Calculations with r2SCAN in VASP gave the maximum atomic spin moment and band gap on the k-point mesh shown here. The table contains 15 crystals that contain iron. Atomic positions and cells were relaxed beforehand with PBE+U. A gap below 0.1 eV counts as zero. The column with the mean atomic mass comes from the formula alone.

\begin{tabular}{lrrrr}
\hline
crystal & structure & mean atomic mass (u) & max. spin moment of an atom (μB) & gap on the k-point mesh (eV) \\
\hline
NaFeCuF6 & P321 & 28.49 & 4.27 & 0.92 \\
FeCoF5 & P2\_1/c & 29.97 & 4.25 & 0.87 \\
CaFeCuF6 & P-31c & 30.38 & 4.14 & 0.15 \\
Ga2FeP3O12 & C2 & 26.68 & 4.12 & 2.30 \\
SrLaFe2O5 & Pmc2\_1 & 46.47 & 3.97 & 0.28 \\
Sr7FeIr2O12 & R32 & 56.62 & 3.97 & 0.00 \\
Ba2Fe2NiO6 & Cmce & 49.19 & 3.84 & 0.00 \\
CaFe3Ru4O12 & Im-3 & 40.19 & 3.84 & 0.00 \\
Ca5V3Fe2O14 & P1 & 28.70 & 3.71 & 0.32 \\
Cr2FeBiO8 & P-3m1 & 41.40 & 3.71 & 0.00 \\
Rb3ZnFe2F9 & P6\_3/mmc & 40.30 & 3.67 & 0.00 \\
Ti2ZnFeO6 & P1 & 31.30 & 3.64 & 0.59 \\
RbFeB3O6 & P-1 & 24.52 & 3.63 & 1.10 \\
Cs3Fe2O4 & Cmcm & 63.82 & 3.61 & 0.70 \\
Li2FeSi2O6 & C2/c & 20.17 & 3.61 & 0.94 \\
\hline
\end{tabular}

As a rule, a higher mean atomic mass comes with a smaller band gap on the k-point mesh. The trend is clear but not strict. Against the trend, the band gap on the k-point mesh of Cs3Fe2O4 is larger than that of CaFe3Ru4O12, at 0.70 eV against 0.00 eV. This holds although the mean atomic mass of Cs3Fe2O4 is higher, at 63.82 u against 40.19 u. Calculations of this kind do not show whether all of these crystals can be made. Some of them exist only on paper.